# Volume per atom and density for a set of crystals that contain titanium

We consider here 15 crystals that contain titanium, whose volume per atom and density were computed with SevenNet-l3i5 in SevenNet and are listed in the table that follows. The mean atomic mass depends only on the formula and is therefore not a calculated quantity.

| crystal | volume per atom (Å³) | density (g/cm³) | mean atomic mass (u) |
|---|---|---|---|
| TiSi3O8 (C2/m) | 8.59 | 4.2 | 21.7 |
| TiSiO4 (P2/c) | 10.12 | 3.8 | 23.3 |
| TiH (P4_2/mmc) | 9.96 | 4.1 | 24.4 |
| Ti3VO8 (C2/m) | 10.61 | 4.2 | 26.9 |
| YTiAl2O6 (P4/mmm) | 9.79 | 4.9 | 28.7 |
| Ti2AlN (R3m) | 13.29 | 4.3 | 34.2 |
| TiVSi4 (F222) | 13.28 | 4.4 | 35.2 |
| SrTi2SnO6 (Fm-3m) | 12.28 | 5.4 | 39.8 |
| Ba2SrTi3O9 (P3m1) | 13.14 | 5.5 | 43.3 |
| Ba3ZrTi2O9 (P4mm) | 14.02 | 5.9 | 49.5 |
| TiCu7 (P-6m2) | 12.41 | 8.2 | 61.6 |
| HfTiC2 (Pmmn) | 11.45 | 9.1 | 62.6 |
| Hf2Ti2Si3Ge (Pm) | 16.49 | 7.7 | 76.2 |
| HfTiN (P-42_1m) | 14.07 | 9.5 | 80.1 |
| TiTaCo2Ru2 (Imm2) | 13.87 | 11.0 | 91.5 |

- Taken as a whole, the table shows the mean atomic mass increasing with the volume per atom, albeit not in every case.
- The tendency does not hold for Ti2AlN and HfTiC2. Although the volume per atom of Ti2AlN is larger (13.29 Å³ as against 11.45 Å³), its mean atomic mass of 34.2 u is lower than the 62.6 u of HfTiC2.
- The volume per atom is largest for Hf2Ti2Si3Ge, with 16.49 Å³, and smallest for TiSi3O8, with 8.59 Å³.
- A mean volume per atom of 14.00 Å³ is found for the 3 crystals that contain hafnium, and one of 11.78 Å³ for the remaining crystals.